Using VASP at the PBE level, we obtain the density and formation energy of 9 crystals of space group I-4, listed in the table.

| crystal | density (g/cm³) | formation energy (eV/atom) |
|---|---|---|
| LuScTa2O8 | 8.462 | −3.20 |
| LuYV2O8 | 5.803 | −3.02 |
| ZnIn2Te4 | 5.428 | −0.38 |
| AlIn4Sb5 | 5.177 | −0.13 |
| AlIn4As5 | 5.059 | −0.29 |
| AlIn4P5 | 4.231 | −0.31 |
| ZnGa2S4 | 3.660 | −0.73 |
| NaAlSi2N4 | 3.174 | −0.95 |
| ScPO4 | 1.753 | −2.86 |

We find no clear connection between the formation energy and the density here. The largest value of the formation energy belongs to AlIn4Sb5 (−0.13 eV/atom) and the smallest to LuScTa2O8 (−3.20 eV/atom).

Along the series AlIn4P5 −0.31 eV/atom, AlIn4As5 −0.29 eV/atom, AlIn4Sb5 −0.13 eV/atom, where only one element moves down its group, the formation energy rises at each step. The mean formation energy is −3.03 eV/atom among the 3 crystals that contain oxygen and −0.46 eV/atom among the others.